Point defects in crystals that contain carbon: substitution energy, distance to the site's neighbours, maximum gap near the Fermi level and change in volume per atom

The table lists the substitution energy, distance to the site's neighbours, maximum gap near the Fermi level and change in volume per atom of 6 point defects in crystals that contain carbon. All values were calculated with r2SCAN in VASP 6.6.1.

\begin{tabular}{lrrrrrr}
\hline
crystal & crystal structure & defect & substitution energy (eV) & mean distance to neighbours (Å) & max. gap near the Fermi level (eV) & change in volume (\%) \\
\hline
LiC & Immm & B-doped, cell of 32 atoms & 2.603 & 1.364 & 1.63 & 1.21 \\
Y2CN2O2 & P6\_3/mmc & Si-doped, cell of 42 atoms & 1.881 & 1.572 & 2.42 & 1.78 \\
C & diamond & Al-doped, cell of 54 atoms & 7.657 & 1.780 & 3.44 & 3.41 \\
HfSi4C5 & I-4 & N-doped, cell of 40 atoms & -0.445 & 1.936 & 2.00 & -0.58 \\
SiC & P6\_3mc & Ge-doped, cell of 32 atoms & 1.415 & 1.953 & 2.57 & 0.93 \\
Si4SnC5 & Cm & N-doped, cell of 30 atoms & -0.113 & 1.991 & 1.18 & -0.63 \\
\hline
\end{tabular}

As a rule here, the maximum gap near the Fermi level is larger in crystals whose change in volume per atom is larger. B-doped LiC and N-doped HfSi4C5 go against this. Although B-doped LiC has the larger change in volume per atom of the two (1.21 % and -0.58 %), its maximum gap near the Fermi level of 1.63 eV is smaller than the 2.00 eV of N-doped HfSi4C5. The maximum gap near the Fermi level is largest for Al-doped C, at 3.44 eV, and smallest for N-doped Si4SnC5, at 1.18 eV.

Defect energies are for neutral defects, with atoms exchanged with the pure elements.